Calculations with PBE in VASP supplied the minimum direct gap and refractive index shown here for 10 crystals that contain nitrogen. Prior to these calculations, PBEsol was used to relax the structures.

```
crystal    structure  minimum direct gap (eV)  long-wavelength refractive index
MgSiN2        Pna2_1                      4.5                              2.08
MgSiN2         I-42d                      3.7                              2.10
AlN         wurtzite                      4.2                              2.12
BN          wurtzite                      8.3                              2.15
AlBN2             C2                      2.6                              2.22
GaN         wurtzite                      1.9                              2.40
ScAl2InN4       P3m1                      1.6                              2.42
Sc2AlN3        P-3m1                      1.8                              3.05
Sc2InN3        P-3m1                      2.1                              3.07
Sc2GaN3        P-3m1                      2.0                              3.10
```

- As a rule, though not always, the entries with a higher refractive index show a smaller minimum direct gap.
- Consider Sc2GaN3 and ScAl2InN4. Although the refractive index of Sc2GaN3 is higher (3.10 against 2.42), its minimum direct gap is larger: 2.0 eV against 1.6 eV.
- For AlN and BN, the refractive index hardly differs (2.12 against 2.15), while the minimum direct gap does (4.2 eV against 8.3 eV).
- No monotonic trend in refractive index appears down the group: BN 2.15, AlN 2.12, GaN 2.40.
- Crystals that contain scandium, 4 in all, reach a mean refractive index of 2.91. The remaining ones come to 2.18.